Screening of elemental crystals by mean nearest-neighbour distance, bulk modulus and Debye temperature

Using UPET 0.3.1 with PET-OMAD-S, we computed the mean nearest-neighbour distance, bulk modulus and Debye temperature for a set of 14 elemental crystals, listed in the table that follows.

```
crystal  structure  mean nearest-neighbour distance (Å)  bulk modulus (GPa)  elastic Debye temperature (K)
Cu             fcc                                2.520                 152                          350.8
Be             fcc                                2.238                 134                         1268.6
Si           Pm-3m                                2.510                  99                          485.1
Si          I4/mmm                                2.339                  83                          483.8
Al             hcp                                2.825                  78                          354.9
Ge          I4/mmm                                2.447                  57                          274.5
Ge        P4_32_12                                2.485                  55                          294.2
Bi           Pm-3m                                3.218                  46                          146.2
Sn             R-3                                2.861                  39                          186.2
Sb            R-3m                                2.927                  38                          204.5
Mg             hcp                                3.160                  35                          388.0
La             fcc                                3.628                  28                           51.1
Li            R-3m                                3.052                  13                          356.2
Sr             fcc                                4.189                  12                          134.0
```

- On the whole, the Debye temperature and the mean nearest-neighbour distance run against each other: where the Debye temperature is higher, the mean nearest-neighbour distance tends to be smaller.
- An exception to this trend shows up with Mg and Ge (I4/mmm). Although Mg has the higher Debye temperature of the two (388.0 K against 274.5 K), its mean nearest-neighbour distance is larger, at 3.160 Å against 2.447 Å.
- Among these crystals, Be has the highest Debye temperature, at 1268.6 K, while La has the lowest Debye temperature, at 51.1 K.